## Computed values of volume per atom and maximum atomic spin moment for crystals of three elements

For 13 crystals of three elements, the table gives the volume per atom and maximum atomic spin moment as calculated with PBE in VASP 6.6.1. The mean atomic mass requires no calculation of the crystal. It follows from the formula alone.

```json
[
  {"crystal": "V3Cr3B8", "structure": "Pmm2", "volume per atom (Å³)": 8.2, "mean atomic mass (u)": 28.2, "max. spin moment of an atom (μB)": 0.0},
  {"crystal": "V2AgB2", "structure": "Cmcm", "volume per atom (Å³)": 10.9, "mean atomic mass (u)": 46.3, "max. spin moment of an atom (μB)": 0.0},
  {"crystal": "CoNiRu", "structure": "P3m1", "volume per atom (Å³)": 12.1, "mean atomic mass (u)": 72.9, "max. spin moment of an atom (μB)": 1.5},
  {"crystal": "AlFeF5", "structure": "Immm", "volume per atom (Å³)": 12.2, "mean atomic mass (u)": 25.4, "max. spin moment of an atom (μB)": 3.7},
  {"crystal": "YVFe11", "structure": "Imm2", "volume per atom (Å³)": 12.8, "mean atomic mass (u)": 58.0, "max. spin moment of an atom (μB)": 2.4},
  {"crystal": "TiNbMn4", "structure": "P-3m1", "volume per atom (Å³)": 12.9, "mean atomic mass (u)": 60.1, "max. spin moment of an atom (μB)": 0.9},
  {"crystal": "ScAl6Ni6", "structure": "Immm", "volume per atom (Å³)": 13.2, "mean atomic mass (u)": 43.0, "max. spin moment of an atom (μB)": 0.0},
  {"crystal": "Mn3Cu7Sb3", "structure": "P6_3/m", "volume per atom (Å³)": 15.1, "mean atomic mass (u)": 75.0, "max. spin moment of an atom (μB)": 3.2},
  {"crystal": "Mn5Ge4Sn3", "structure": "I4mm", "volume per atom (Å³)": 17.2, "mean atomic mass (u)": 76.8, "max. spin moment of an atom (μB)": 2.4},
  {"crystal": "Lu2FeGe3", "structure": "P6_3/mmc", "volume per atom (Å³)": 18.8, "mean atomic mass (u)": 103.9, "max. spin moment of an atom (μB)": 1.6},
  {"crystal": "La3Ni4Sn4", "structure": "Immm", "volume per atom (Å³)": 22.9, "mean atomic mass (u)": 102.4, "max. spin moment of an atom (μB)": 0.0},
  {"crystal": "Mn2ZnTe4", "structure": "spinel", "volume per atom (Å³)": 27.3, "mean atomic mass (u)": 98.0, "max. spin moment of an atom (μB)": 3.8},
  {"crystal": "Ga2CoTe4", "structure": "P-42m", "volume per atom (Å³)": 30.3, "mean atomic mass (u)": 101.3, "max. spin moment of an atom (μB)": 1.9}
]
```

- Crystals with a larger volume per atom tend to have a higher mean atomic mass as well, though not without exception.
- Compare ScAl6Ni6 and CoNiRu: the first has the larger volume per atom, 13.2 Å³ against 12.1 Å³, but its mean atomic mass is lower, 43.0 u against 72.9 u.
- The comparison of AlFeF5 with V2AgB2 gives one more exception. The volume per atom is larger for AlFeF5 (12.2 Å³) than for V2AgB2 (10.9 Å³), whereas AlFeF5's mean atomic mass of 25.4 u is lower than the 46.3 u found for V2AgB2.
- CoNiRu and AlFeF5 have nearly the same volume per atom, 12.1 Å³ and 12.2 Å³, but clearly different mean atomic mass: 72.9 u against 25.4 u.
- Taking the 3 crystals that contain vanadium as a group, their mean volume per atom is 10.6 Å³, against 18.2 Å³ for all others.
- The largest volume per atom in the table belongs to Ga2CoTe4, the smallest volume per atom to V3Cr3B8.